Mean nearest-neighbour distance and density for a set of crystals that contain oxygen

Values of mean nearest-neighbour distance and density for 16 crystals that contain oxygen are given below. They were calculated with SevenNet 0.13.0 at the SevenNet-l3i5+D3(BJ) level. Mean atomic masses are given from the formula and are not calculation results.

<table>
<tr><th>crystal</th><th>structure</th><th>mean atomic mass (u)</th><th>mean nearest-neighbour distance (Å)</th><th>density (g/cm³)</th></tr>
<tr><td>CaHfTiPbO6</td><td>I-4</td><td>57</td><td>2.095</td><td>7.54</td></tr>
<tr><td>Sc2ZrPbO6</td><td>R32</td><td>48</td><td>2.068</td><td>6.30</td></tr>
<tr><td>Na2NbSbO6</td><td>R-3</td><td>36</td><td>2.060</td><td>4.99</td></tr>
<tr><td>Zn3CdHg2O6</td><td>Cm</td><td>67</td><td>2.055</td><td>7.67</td></tr>
<tr><td>Mg3Zn2CdO6</td><td>Cm</td><td>34</td><td>1.995</td><td>4.48</td></tr>
<tr><td>MgZn7O8</td><td>R3m</td><td>38</td><td>1.986</td><td>5.23</td></tr>
<tr><td>TaBi2SbO8</td><td>P2/c</td><td>71</td><td>1.962</td><td>7.44</td></tr>
<tr><td>Hf2SiSnO8</td><td>Pc</td><td>53</td><td>1.927</td><td>7.78</td></tr>
<tr><td>GeO2</td><td>rutile</td><td>35</td><td>1.895</td><td>6.05</td></tr>
<tr><td>Na2La2Si3O10</td><td>I4/mmm</td><td>33</td><td>1.890</td><td>5.21</td></tr>
<tr><td>TiO2</td><td>Pbcn</td><td>27</td><td>1.873</td><td>4.28</td></tr>
<tr><td>Al2O3</td><td>Ia-3</td><td>20</td><td>1.865</td><td>3.81</td></tr>
<tr><td>SiGeSn2O8</td><td>P-1</td><td>39</td><td>1.863</td><td>6.19</td></tr>
<tr><td>Y2SiGeO7</td><td>C2/m</td><td>36</td><td>1.794</td><td>4.29</td></tr>
<tr><td>SiGeO4</td><td>F222</td><td>27</td><td>1.659</td><td>3.02</td></tr>
<tr><td>SiO2</td><td>Pna2_1</td><td>20</td><td>1.624</td><td>2.30</td></tr>
</table>

Where the mean atomic mass is higher, the density is mostly higher too. An exception: TaBi2SbO8 has a higher mean atomic mass than Hf2SiSnO8 (71 u against 53 u), yet its density of 7.44 g/cm³ is lower than the 7.78 g/cm³ of Hf2SiSnO8. TaBi2SbO8 has the heavier atoms, yet it is less dense than Hf2SiSnO8. Its atoms take up more room: 15.786 Å³ per atom against 11.239 Å³. Density is the mean atomic mass divided by the volume per atom, so the larger volume outweighs the heavier atoms. Of all crystals listed, Hf2SiSnO8 has the highest density (7.78 g/cm³) and SiO2 the lowest (2.30 g/cm³).